Band gap, density and volume per atom of crystals of space group Pmmn that contain oxygen

The table lists the calculated band gap, density and volume per atom of 6 crystals of space group Pmmn that contain oxygen, obtained with rev-vdW-DF2 in CP2K 2026.2.

```
crystal  band gap (eV)  density (g/cm³)  volume per atom (Å³)
V2O5              1.70              3.4                12.775
TiClO             0.00              3.4                16.104
Nb2O5             2.15              4.4                14.191
InBrO             1.80              5.3                22.054
Ta2O5             2.27              7.6                13.739
ZrHfO4            4.20              8.3                11.105
```

In most cases the band gap is larger where the density is higher. InBrO departs from this: its density is higher than that of Nb2O5 (5.3 g/cm³ against 4.4 g/cm³), yet its band gap is smaller (1.80 eV against 2.15 eV).